For 8 single layers I computed electron affinity, ionisation energy and band gap at the HSEsol level in VASP. The table gives the values. The geometries had been relaxed with r2SCAN+D3(BJ) before I ran these calculations.

\begin{tabular}{lrrr}
\hline
crystal & electron affinity (eV) & ionisation energy (eV) & band gap (eV) \\
\hline
WS2 & 3.8 & 6.14 & 2.3 \\
PbI2 & 3.8 & 6.99 & 3.2 \\
V2O5 & 6.3 & 9.93 & 3.7 \\
Sb2Te3 & 4.3 & 5.34 & 1.0 \\
As & 3.6 & 5.94 & 2.3 \\
ScHO2 & 0.9 & 6.27 & 5.3 \\
Bi2Te2Se & 4.6 & 5.89 & 1.3 \\
BiSb5Te9 & 4.3 & 5.35 & 1.0 \\
\hline
\end{tabular}

Averaged over the 3 crystals that contain tellurium, the band gap is 1.1 eV, against 3.4 eV for the remaining ones. Crystals with a larger band gap mostly have a higher ionisation energy as well. An exception is ScHO2: its band gap (5.3 eV) is larger than that of PbI2 (3.2 eV), yet its ionisation energy (6.27 eV) is lower than that of PbI2 (6.99 eV).